## Computed band gap and electron affinity of films with (001) faces

For 9 films with (001) faces, the band gap and electron affinity given here were computed at the RPBE level using GPAW. The crystal structures used here had previously been relaxed with PBE.

| crystal | crystal structure | film | band gap (eV) | electron affinity (eV) |
|---|---|---|---|---|
| Li2CO3(001) | C2/c | 8.7 Å | 4.9 | 0.99 |
| HfO2(001) | – | 8 Å, Hf at the surface | 3.1 | 1.91 |
| PbF2(001) | Pnma | 3.9 Å | 4.4 | 2.25 |
| ZrSiO4(001) | I4_1/a | 5.3 Å | 3.9 | 3.34 |
| Hf3W2O10(001) | – | 8 Å, W at the surface | 0.4 | 3.36 |
| CdSb4(001) | P2_1/c | 4.5 Å | 0.5 | 3.42 |
| HfTiO4(001) | P2/c | 10.2 Å | 2.3 | 3.64 |
| SiGeN2O(001) | P2_1 | 9.7 Å | 2.6 | 3.74 |
| MgTi2O5(001) | Cmcm | 10.1 Å | 2.1 | 3.94 |

- Taken as a whole, the entries with a larger electron affinity show a smaller band gap in most cases.
- SiGeN2O(001) and Hf3W2O10(001) run counter to this tendency. SiGeN2O(001) has the larger electron affinity of the two, 3.74 eV against 3.36 eV, but a larger band gap, 2.6 eV against 0.4 eV.
- Although their electron affinities are almost equal, at 3.34 eV and 3.36 eV, ZrSiO4(001) and Hf3W2O10(001) differ markedly in band gap: 3.9 eV against 0.4 eV.